**Table: change in volume per atom, density of states near the Fermi level, distance to the site's neighbours and substitution energy of gallium-doped crystals**

You'll find 8 gallium-doped crystals listed below together with their change in volume per atom, density of states near the Fermi level, distance to the site's neighbours and substitution energy, each calculated with PBE using VASP.

| crystal | crystal structure | defect | change in volume (%) | DOS within 0.4 eV of the Fermi level (states/eV per atom) | mean distance to neighbours (Å) | substitution energy (eV) |
|---|---|---|---|---|---|---|
| Mg3Au | P6_3/mmc | Ga-doped, cell of 32 atoms | 0.3 | 0.3 | 2.976 | 1.1 |
| Al5CoAg2 | P-3m1 | Ga-doped, cell of 32 atoms | 0.2 | 0.4 | 2.882 | 0.1 |
| Al6Re | Cmcm | Ga-doped, cell of 28 atoms | 0.0 | 0.3 | 2.836 | 0.1 |
| Al3Ru2 | I4/mmm | Ga-doped, cell of 25 atoms | 0.1 | 0.3 | 2.817 | 0.7 |
| SrPt2 | cubic Laves | Ga-doped, cell of 24 atoms | 0.2 | 0.5 | 2.698 | 0.0 |
| Cu3Pt | Cu3Au type | Ga-doped, cell of 32 atoms | 0.6 | 0.3 | 2.659 | -1.2 |
| InNi3Bi | P-6m2 | Ga-doped, cell of 30 atoms | -1.1 | 0.7 | 2.649 | 0.0 |
| CoPtO2 | R-3m | Ga-doped, cell of 28 atoms | 1.5 | 0.3 | 1.971 | -1.3 |

There is a general tendency for the distance to the site's neighbours to be larger where the substitution energy is higher. Ga-doped Al3Ru2 goes against this: its substitution energy is higher than that of Ga-doped Al5CoAg2 (0.7 eV against 0.1 eV), yet its distance to the site's neighbours is smaller (2.817 Å against 2.882 Å).

The substitution energy ranges from -1.3 eV for Ga-doped CoPtO2 up to 1.1 eV for Ga-doped Mg3Au. Split the table into the 3 crystals that contain platinum and the rest, and the mean substitution energy is -0.8 eV in the first group and 0.4 eV in the second. The defect energies are for neutral defects, with atoms exchanged with the pure elements.